For 11 films with (001) faces, the density of states near the Fermi level, work function and maximum atomic spin moment below were calculated with PBE in SIESTA. The structures were relaxed beforehand with PBEsol.

```
crystal          crystal structure                    film  DOS within 0.2 eV of the Fermi level (states/eV per atom)  work function (eV)  max. spin moment of an atom (μB)
Mn2CoO3(001)                  Immm                  17.8 Å                                                      0.620               3.377                               4.5
Fe(001)                        bcc                  12.5 Å                                                      1.111               3.411                               3.1
MnCoSi(001)                   Pnma                  10.2 Å                                                      0.773               3.929                               3.7
FeCo(001)                     P2/c                   8.0 Å                                                      0.920               3.954                               3.0
Ni2Pt(001)                    Immm                  11.6 Å                                                      1.625               4.003                               0.8
Co(001)                      Fd-3m                   5.9 Å                                                      1.223               4.045                               1.9
CrSb2(001)                    Pnnm                   7.9 Å                                                      0.571               4.145                               3.9
MnAl2ReSn2(001)              P-4m2                   6.1 Å                                                      0.451               4.358                               3.1
CoCu3(001)                    Cmcm                   5.3 Å                                                      0.851               4.499                               1.8
VO2(001)                  P4_2/mnm                   4.2 Å                                                      0.333               4.599                               0.8
Ni3Ru2(001)                      –  9 Å, Ru at the surface                                                      1.577               5.045                               0.5
```

Mn2CoO3(001) has the largest maximum atomic spin moment in the table (4.5 μB), and Ni3Ru2(001) has the smallest (0.5 μB). Where the maximum atomic spin moment is larger, the work function is mostly smaller. CrSb2(001) runs against this: its maximum atomic spin moment is larger than that of FeCo(001) (3.9 μB against 3.0 μB), but its work function is larger (4.145 eV against 3.954 eV). Mean maximum atomic spin moment: 3.8 μB for the 3 crystals that contain manganese, 2.0 μB for the rest.